### Computed surface energy and mean nearest-neighbour distance for films that contain sulfur

The table covers 20 films that contain sulfur. Each row gives the surface energy and mean nearest-neighbour distance as calculated with Stillinger-Weber in LAMMPS.

```
crystal           crystal structure    film  surface energy (J/m²)  mean nearest-neighbour distance (Å)
ZnS(10-10)                   P6_3mc   6.7 Å                    1.0                                 2.34
Zn4CdSeS4(11-20)                R3m   7.9 Å                    1.0                                 2.37
Zn2CdS3(110)                 Cmc2_1   5.8 Å                    1.1                                 2.38
CdZnS2(11-20)                  P3m1   9.8 Å                    1.0                                 2.40
Zn6TeSe3S2(100)                  C2  11.9 Å                    1.0                                 2.41
Zn4Se3S(11-20)                  R3m   9.8 Å                    1.0                                 2.41
Zn5Se4S(11-20)                  R3m   8.0 Å                    1.0                                 2.42
ZnHgSeS(11-20)                  R3m   8.3 Å                    0.8                                 2.43
Zn3Te2S(010)                     Cm  12.6 Å                    0.8                                 2.47
CdS(110)                zinc blende  14.5 Å                    0.9                                 2.53
CdHgS2(100)                  Pna2_1  14.3 Å                    0.7                                 2.53
HgS(110)                zinc blende  16.6 Å                    0.7                                 2.54
Cd2HgSeS2(11-20)               P3m1   8.5 Å                    0.8                                 2.54
Cd3SeS2(110)                 Cmc2_1   6.3 Å                    0.9                                 2.54
Cd2SeS(110)                   I-42d   8.4 Å                    0.8                                 2.55
Hg3SeS2(010)                     Cm  12.6 Å                    0.6                                 2.55
Cd3Se2S(010)                   Imm2   6.4 Å                    0.8                                 2.56
CdHg2Se2S(100)               Cmc2_1   6.4 Å                    0.5                                 2.57
Cd2HgSe2S(100)                 Imm2   8.5 Å                    0.7                                 2.58
Cd3TeSeS(010)                  Imm2   8.9 Å                    0.7                                 2.61
```

The mean nearest-neighbour distance and the surface energy tend to move in opposite directions in this table. Cd2SeS(110) has a larger mean nearest-neighbour distance than CdHgS2(100) (2.55 Å vs. 2.53 Å), yet the surface energy of Cd2SeS(110) is higher: 0.8 J/m² vs. 0.7 J/m². Cd3Se2S(010) and CdHg2Se2S(100) have nearly the same mean nearest-neighbour distance (2.56 Å and 2.57 Å), but clearly different surface energies: 0.8 J/m² and 0.5 J/m².